Computed band gap, ionisation energy and surface energy of selected films with (100) faces

The table below lists the band gap, ionisation energy and surface energy of 7 films with (100) faces, calculated with PBEsol in VASP 6.6.1.

```
crystal        crystal structure    film  band gap (eV)  ionisation energy (eV)  surface energy (J/m²)
Ca4As2O(100)              I4/mmm   9.0 Å           0.75                   3.046                  0.888
ZrTiO4(100)                   C2   4.9 Å           3.87                   7.947                  0.776
Ga5P4N(100)                 Imm2   3.7 Å           2.02                   5.802                  0.647
Ga5SbAs4(100)               Imm2   8.1 Å           0.86                   4.867                  0.644
NaMgF3(100)                 Pnma   5.5 Å           5.86                   7.787                  0.634
Cd4HgTe5(100)                I-4   5.1 Å           1.60                   5.308                  0.403
CdHgS2(100)               Pna2_1  14.3 Å           0.80                   5.696                  0.290
```

The band gap is largest for NaMgF3(100) and smallest for Ca4As2O(100), with values of 5.86 eV and 0.75 eV. Taken as a whole, the table shows a tendency for the band gap to be larger in crystals whose ionisation energy is higher. Not every pair follows the pattern. For ZrTiO4(100) and NaMgF3(100), the ionisation energies are 7.947 eV and 7.787 eV, so ZrTiO4(100) has the higher ionisation energy, yet the band gaps are 3.87 eV and 5.86 eV, and the band gap of ZrTiO4(100) is the smaller one.